**Elemental crystals compared by Fermi velocity and maximum zone-centre phonon frequency without LO shift**

Here we compare 9 elemental crystals by their Fermi velocity and maximum zone-centre phonon frequency without LO shift. All values come from calculations with optB88-vdW in VASP.

```
crystal  structure  mean Fermi velocity (×10⁵ m/s)  max. phonon at Γ, no LO shift (cm⁻¹)
Sc             hcp                             2.4                                231.42
Tc             hcp                             5.2                                141.95
Ir             hcp                             5.0                                193.00
Co             hcp                             3.4                                250.56
Ag             hcp                            13.8                                158.35
Ta             hcp                             5.0                                184.23
Sn        I4_1/amd                            12.0                                119.43
Ga            Cmce                             7.5                                213.98
In             hcp                            12.4                                109.49
```

The lowest Fermi velocity belongs to Sc (2.4 ×10⁵ m/s), the highest Fermi velocity to Ag (13.8 ×10⁵ m/s). Crystals with a higher Fermi velocity mostly have a lower maximum zone-centre phonon frequency without LO shift.

The tendency does not hold for Ag and Sn. Although Ag has a higher Fermi velocity (13.8 ×10⁵ m/s against 12.0 ×10⁵ m/s), its maximum zone-centre phonon frequency without LO shift is higher than that of Sn (158.35 cm⁻¹ against 119.43 cm⁻¹). Ga and Ta also break the tendency: Ga has the higher Fermi velocity, 7.5 ×10⁵ m/s against 5.0 ×10⁵ m/s, but its maximum zone-centre phonon frequency without LO shift of 213.98 cm⁻¹ is higher than the 184.23 cm⁻¹ of Ta.